Here we list minimum direct gaps for 8 crystals that contain copper. The calculations used LDA and were run in Quantum ESPRESSO 7.5. The crystal structures were relaxed with PBE before these calculations. The mean atomic mass is given by the formula of each crystal. It is not a result of the calculations.

| crystal | structure | minimum direct gap (eV) | mean atomic mass (u) |
|---|---|---|---|
| CaCu2O2 | I4_1/amd | 1.5 | 39.8 |
| GaCuO2 | P6_3/mmc | 1.5 | 41.3 |
| LiCuBrCl | R3m | 1.2 | 46.5 |
| TaNbCu2S6 | Pmc2_1 | 0.3 | 59.3 |
| CuAgCl2 | P3m1 | 0.2 | 60.6 |
| AlCuAsBr | I2_12_12_1 | 1.1 | 61.3 |
| AlGaCu2Se4 | I-4 | 0.2 | 67.5 |
| Cu2SiPbSe4 | I-4 | 1.0 | 84.8 |

Crystals with a larger minimum direct gap mostly have a lower mean atomic mass. There are exceptions. One exception is Cu2SiPbSe4. It has a larger minimum direct gap than CuAgCl2 (1.0 eV against 0.2 eV), but its mean atomic mass is higher (84.8 u against 60.6 u). Some of these crystals exist only on paper. The calculations do not show which ones can be made.